### Calculated Young's modulus and density for crystals of space group Cm

The table below gives the Young's modulus and density of 11 crystals of space group Cm, calculated with PET-MAD-S 1.6 in UPET 0.3.1.

```json
[
  {"crystal": "CsNa3Se6", "Young's modulus (GPa)": 26.0, "density (g/cm³)": 3.9},
  {"crystal": "Mg4Zn2CdHgS8", "Young's modulus (GPa)": 57.6, "density (g/cm³)": 3.7},
  {"crystal": "Cu4SiGeTe6", "Young's modulus (GPa)": 60.9, "density (g/cm³)": 5.9},
  {"crystal": "Ba3SrSi4N8", "Young's modulus (GPa)": 92.6, "density (g/cm³)": 5.0},
  {"crystal": "Al5As4P", "Young's modulus (GPa)": 103.5, "density (g/cm³)": 3.4},
  {"crystal": "Ga3In2P5", "Young's modulus (GPa)": 105.1, "density (g/cm³)": 4.4},
  {"crystal": "Si2Ge2SnC", "Young's modulus (GPa)": 131.9, "density (g/cm³)": 4.9},
  {"crystal": "Ga3In3B2N8", "Young's modulus (GPa)": 184.3, "density (g/cm³)": 6.0},
  {"crystal": "HfWN", "Young's modulus (GPa)": 308.0, "density (g/cm³)": 15.5},
  {"crystal": "Zr4HfV2N7", "Young's modulus (GPa)": 314.1, "density (g/cm³)": 7.9},
  {"crystal": "NbMoN2", "Young's modulus (GPa)": 453.4, "density (g/cm³)": 8.6}
]
```

The highest density in the table belongs to HfWN, at 15.5 g/cm³, and the lowest to Al5As4P, at 3.4 g/cm³. In most cases, a crystal whose density is higher also has a higher Young's modulus. Compare Cu4SiGeTe6 with Ga3In2P5: the density is 5.9 g/cm³ for Cu4SiGeTe6 and 4.4 g/cm³ for Ga3In2P5, so Cu4SiGeTe6 has the higher density. Its Young's modulus, however, is lower, 60.9 GPa against 105.1 GPa. Of the crystals listed, 5 contain nitrogen. Their mean density is 8.6 g/cm³, compared with 4.4 g/cm³ for the others.

These results say nothing about whether each crystal can actually be made. Some are known only from calculations.